Summary of lattice parameter c, maximum zone-centre phonon frequency without LO shift and birefringence for crystals of space group I4_1/a that contain oxygen

Below are the lattice parameter c, maximum zone-centre phonon frequency without LO shift and birefringence of 11 crystals of space group I4_1/a that contain oxygen, as calculated using PBEsol in VASP 6.6.1.

```
crystal   c (Å)  max. phonon at Γ, no LO shift (cm⁻¹)  birefringence, extraordinary less ordinary index
ZrTiO4   10.414                                759.95                                           −0.1973
VAlO4    11.507                                826.04                                           −0.1718
LuVO4    10.953                                824.75                                           −0.1229
MoPbO4   11.961                                860.34                                           −0.1074
TlTcO4   12.774                                902.55                                           −0.0681
HfGeO4   10.435                                772.51                                           −0.0647
YTaO4    10.849                                800.19                                           −0.0487
CaSeO4   11.589                                831.22                                           −0.0250
BaMoO4   12.609                                885.96                                           −0.0039
SnSiO4   10.696                                885.32                                            0.0149
KTcO4    12.594                                921.56                                            0.0468
```

Of the crystals listed, KTcO4 has the highest maximum zone-centre phonon frequency without LO shift (921.56 cm⁻¹) and ZrTiO4 the lowest (759.95 cm⁻¹). Crystals whose lattice parameter c is larger mostly show a higher maximum zone-centre phonon frequency without LO shift as well. VAlO4 and SnSiO4 are an exception: the lattice parameter c of VAlO4 is larger (11.507 Å against 10.696 Å), but its maximum zone-centre phonon frequency without LO shift of 826.04 cm⁻¹ is lower than that of SnSiO4 (885.32 cm⁻¹).